Values of density, density of states near the Fermi level and Fermi velocity in crystals of two elements

Calculations with vdW-DF-cx in SIESTA 5.4.2 supplied the density, density of states near the Fermi level and Fermi velocity of the 9 crystals of two elements shown in the table. Unlike the other columns, the mean atomic mass derives from the formula rather than from the calculations.

| crystal | structure | density (g/cm³) | mean atomic mass (u) | DOS within 0.2 eV of the Fermi level (states/eV per atom) | mean Fermi velocity (×10⁵ m/s) |
|---|---|---|---|---|---|
| SiGe | NiAs type | 4.565 | 50 | 0.3 | 11.70 |
| VAl | Cmmm | 4.605 | 39 | 0.6 | 3.73 |
| VH2 | fluorite | 4.820 | 18 | 0.5 | 3.48 |
| CoSi2 | fluorite | 4.975 | 38 | 0.3 | 7.43 |
| YHg | CsCl type | 9.932 | 145 | 1.2 | 3.08 |
| LaHg | CsCl type | 9.983 | 170 | 1.3 | 3.72 |
| InAg3 | Cu3Au type | 10.018 | 110 | 0.3 | 12.66 |
| PtGe | zinc blende | 10.178 | 134 | 0.4 | 9.30 |
| NbRh3 | Cu3Au type | 11.601 | 100 | 0.6 | 5.28 |

Where the density of states near the Fermi level is higher, the Fermi velocity is usually lower. VAl has a higher density of states near the Fermi level than VH2 (0.6 states/eV per atom against 0.5 states/eV per atom), yet its Fermi velocity is higher, at 3.73 ×10⁵ m/s against 3.48 ×10⁵ m/s. The Fermi velocity ranges from 3.08 ×10⁵ m/s for YHg to 12.66 ×10⁵ m/s for InAg3.